### Table of distance to the site's neighbours and change in volume per atom for point defects in crystals that contain antimony

Calculated with PBEsol in VASP 6.6.1, the distance to the site's neighbours and change in volume per atom of 14 point defects in crystals that contain antimony are set out below.

\begin{tabular}{lrrrr}
\hline
crystal & crystal structure & defect & mean distance to neighbours (Å) & change in volume (\%) \\
\hline
Rb2Ca2SbAs & P4mm & Ba-doped, +1.5\% biaxial strain in the (001) plane, cell of 24 atoms & 4.02 & -0.02 \\
InAlSb2 & P-4m2 & 12.5\% Pb, +1\% biaxial strain in the (001) plane & 2.94 & 1.93 \\
Ga3SbAsP & P3m1 & 16.7\% Sn & 2.75 & 4.60 \\
AlGaIn2Sb4 & P-4m2 & 6.25\% Sn & 2.72 & -0.02 \\
Al3Ga2Sb5 & R3m & Ge-doped, cell of 30 atoms & 2.72 & 0.83 \\
GaIn2Sb3 & Imm2 & Ge-doped, cell of 30 atoms & 2.70 & 0.76 \\
In5Sb3As2 & R3m & 20\% Mg & 2.69 & -1.47 \\
In3SbAsP & P3m1 & 16.7\% S & 2.68 & 0.28 \\
Al2SbAs & P-4m2 & 12.5\% Hg & 2.68 & 1.63 \\
AlGaInSb3 & Cm & Si-doped, cell of 24 atoms & 2.66 & -1.15 \\
AlGaSbP & P3m1 & 25\% Cd & 2.65 & 0.48 \\
Ga5Sb2AsP2 & R3m & 20\% Zn & 2.56 & -2.06 \\
VCoSb & half-Heusler & Ta-doped, cell of 24 atoms & 2.47 & 1.33 \\
AlGa2SbP2 & P3m1 & Ge-doped, cell of 24 atoms & 2.41 & 0.52 \\
\hline
\end{tabular}

Of the crystals listed, Ga3SbAsP with 16.7% Sn has the largest change in volume per atom (4.60 %) and Ga5Sb2AsP2 with 20% Zn the smallest change in volume per atom (−2.06 %). Judged from this table, change in volume per atom and distance to the site's neighbours are not related in any obvious manner.